Below are formation energies of 12 crystals that contain phosphorus, calculated with PBE using VASP. The mean atomic mass is not a calculated result. It follows from the formula.

<table>
<tr><th>crystal</th><th>mean atomic mass (u)</th><th>formation energy (eV/atom)</th></tr>
<tr><td>CaBPF10 (P-62m)</td><td>20.9</td><td>-3.00</td></tr>
<tr><td>RbScPBr (R3m)</td><td>60.3</td><td>-1.26</td></tr>
<tr><td>TaNb2AsP2 (Cm)</td><td>83.9</td><td>-0.88</td></tr>
<tr><td>Ta4AsP3 (Cm)</td><td>111.5</td><td>-0.84</td></tr>
<tr><td>TaNbP2 (Pmma)</td><td>84.0</td><td>-0.58</td></tr>
<tr><td>Al3GaIn2P6 (Cm)</td><td>47.2</td><td>-0.45</td></tr>
<tr><td>AlInAsP (Pm)</td><td>61.9</td><td>-0.37</td></tr>
<tr><td>Ga3P2N (Cc)</td><td>47.5</td><td>-0.32</td></tr>
<tr><td>Al3InSb2P2 (Pm)</td><td>62.7</td><td>-0.26</td></tr>
<tr><td>In5AsP4 (R3m)</td><td>77.3</td><td>-0.23</td></tr>
<tr><td>Mg3Mn20P6 (Fm-3m)</td><td>46.8</td><td>-0.21</td></tr>
<tr><td>In6Sb3As2P (Cm)</td><td>102.9</td><td>0.01</td></tr>
</table>

No clear trend links mean atomic mass to formation energy in this set.